### A table of calculated Debye temperature and band gap for crystals that contain magnesium

The table lists the Debye temperature and band gap of 10 crystals that contain magnesium, calculated with r2SCAN in the unnamed code.

```
crystal              elastic Debye temperature (K)  band gap (eV)
YMgAg (P-62m)                                210.6           0.00
MgNi5Te6 (P-31m)                             225.0           0.00
MgAg2 (cubic Laves)                          245.8           0.00
Li4Mg3Bi (Im-3m)                             308.7           0.00
MgCdO2 (P3m1)                                344.6           1.28
MgZnS2 (P3m1)                                352.7           3.05
MgZr2As3Cl (P4/mmm)                          368.1           0.00
MgGaInO4 (R3m)                               510.6           2.76
MgGa2O4 (R3m)                                629.8           3.31
Mg2SnO4 (Pbam)                               631.6           3.74
```

Across the table, the band gap and the Debye temperature mostly increased together. The tendency did not hold for MgCdO2 compared with MgZr2As3Cl: with a larger band gap (1.28 eV against 0.00 eV), MgCdO2 had a lower Debye temperature, 344.6 K against 368.1 K. Averaged over the 4 crystals that contain oxygen, the Debye temperature was 529.1 K. The remaining crystals averaged 285.1 K.